For 16 single layers, the table gives the mean nearest-neighbour distance and energy above the bulk as we calculate them with optB88-vdW, using SIESTA 5.4.2.

| crystal | mean nearest-neighbour distance (Å) | energy above the bulk (J/m²) |
|---|---|---|
| BN | 1.461 | 0.53 |
| SnO2 | 2.142 | 0.50 |
| SnO | 2.189 | 0.40 |
| NiSBr | 2.330 | 0.43 |
| HfBrN | 2.339 | 0.33 |
| FeCl3 | 2.411 | 0.31 |
| Pt2SnS6 | 2.452 | 0.35 |
| VBr3 | 2.548 | 0.37 |
| TiSe2 | 2.586 | 0.33 |
| ZrSnS4 | 2.591 | 0.41 |
| Ti2PTe2 | 2.624 | 0.39 |
| CdSiTe2Se | 2.817 | 0.37 |
| GeSb2Se4 | 2.826 | 0.44 |
| SbBr3 | 2.870 | 0.29 |
| PbSe | 2.872 | 0.45 |
| In2Te3 | 2.978 | 0.44 |

The energy above the bulk is highest for BN, at 0.53 J/m², and lowest for SbBr3, at 0.29 J/m². We find no clear link between energy above the bulk and mean nearest-neighbour distance here.